**The minimum direct gap, mean nearest-neighbour distance and electron affinity of films that contain lead**

What follows is a table of 7 films that contain lead. The minimum direct gap, mean nearest-neighbour distance and electron affinity given for each were calculated in GPAW with PBEsol.

```
crystal,crystal structure,film,minimum direct gap (eV),mean nearest-neighbour distance (Å),electron affinity (eV)
Pb6TeSe2S3(100),C2/m,19.2 Å,0.148,2.87,4.215
SnPb2TeSe2(100),Immm,4.3 Å,0.592,2.83,3.581
Pb5Te2Se3(100),C2/m,19.1 Å,0.678,2.96,4.111
GePbSeS(100),Pmn2_1,10.2 Å,0.727,2.59,3.967
Pb3SeS2(10-10),P-3m1,7.3 Å,1.005,2.73,4.205
Cd2PbS3(100),Imm2,4.2 Å,2.462,2.48,3.151
PbF2(001),Pnma,15.3 Å,4.509,2.38,2.053
```

Of all the crystals in the table, Pb5Te2Se3(100) has the largest mean nearest-neighbour distance, 2.96 Å, and PbF2(001) the smallest, 2.38 Å. A larger minimum direct gap mostly goes together with a smaller mean nearest-neighbour distance in this table, although some crystals depart from this. Exceptions exist, and Pb5Te2Se3(100) and Pb6TeSe2S3(100) provide one. Although Pb5Te2Se3(100) has the larger minimum direct gap of the two, 0.678 eV against 0.148 eV, its mean nearest-neighbour distance of 2.96 Å is larger than that of Pb6TeSe2S3(100), 2.87 Å.